**Band gaps of crystals of space group Cm from calculation**

For this numerical experiment the band gaps of 8 crystals of space group Cm were calculated with WC, using SIESTA 5.4.2, and the results are collected in the following table. The column giving the mean atomic mass is determined by the formula of each crystal rather than by the calculations.

| crystal | band gap (eV) | mean atomic mass (u) |
|---|---|---|
| Ga4N3F3 | 0.544 | 37.79 |
| Ga3InO6 | 1.629 | 42.00 |
| Ga4P3F3 | 1.878 | 42.88 |
| Al2GaIn2P5 | 1.464 | 50.82 |
| Ga4As3F3 | 0.666 | 56.07 |
| Al2Ga3InAs5N | 0.000 | 63.88 |
| AlGa7Sb3As5 | 0.000 | 78.43 |
| In6SbAs5 | 0.000 | 98.77 |

- On the whole, the band gap is smaller where the mean atomic mass is higher, even if not every pair of crystals follows this pattern.
- An exception to the trend appears when Ga4P3F3 is compared with Ga4N3F3. The mean atomic mass of Ga4P3F3, 42.88 u, is higher than that of Ga4N3F3, 37.79 u, and still its band gap is larger, 1.878 eV against 0.544 eV.
- Splitting the table into the 4 crystals that contain arsenic and the rest, we obtain mean band gap values of 0.167 eV and 1.379 eV, respectively.